### Crystals that contain scandium: band gap, density and volume per atom

In this exercise we work with 9 crystals that contain scandium, whose band gap, density and volume per atom were computed at the r2SCAN0 level in VASP 6.6.1.

| crystal | structure | band gap (eV) | density (g/cm³) | volume per atom (Å³) |
|---|---|---|---|---|
| ScRhSe | half-Heusler | 0.922 | 6.9 | 18.117 |
| ScRhS | half-Heusler | 1.214 | 5.9 | 16.840 |
| ScInS2 | R-3m | 1.588 | 4.1 | 22.725 |
| ScRhTe | half-Heusler | 1.861 | 7.5 | 20.256 |
| KScS2 | R-3m | 3.787 | 2.7 | 22.898 |
| ScAlN2 | P-4m2 | 4.319 | 3.4 | 12.262 |
| ScN | zinc blende | 4.630 | 3.4 | 14.449 |
| Sc3AlN4 | P-43m | 4.757 | 3.4 | 13.327 |
| ScAl3N4 | P-43m | 5.534 | 3.4 | 11.243 |

- At the top of the range stands ScRhTe, with a density of 7.5 g/cm³. At the bottom stands KScS2, with 2.7 g/cm³.
- As a rule, though not without exceptions, a larger band gap goes with a lower density in this table.
- Against the tendency, Sc3AlN4 combines a larger band gap than KScS2 (4.757 eV against 3.787 eV) with a density that is higher (3.4 g/cm³ against 2.7 g/cm³).
- Another exception appears with ScRhTe and ScRhS: ScRhTe has the larger band gap (1.861 eV against 1.214 eV), yet its density is higher than that of ScRhS (7.5 g/cm³ against 5.9 g/cm³).
- Averaged over the 3 crystals that contain rhodium, the density comes to 6.8 g/cm³, compared with 3.4 g/cm³ for the rest.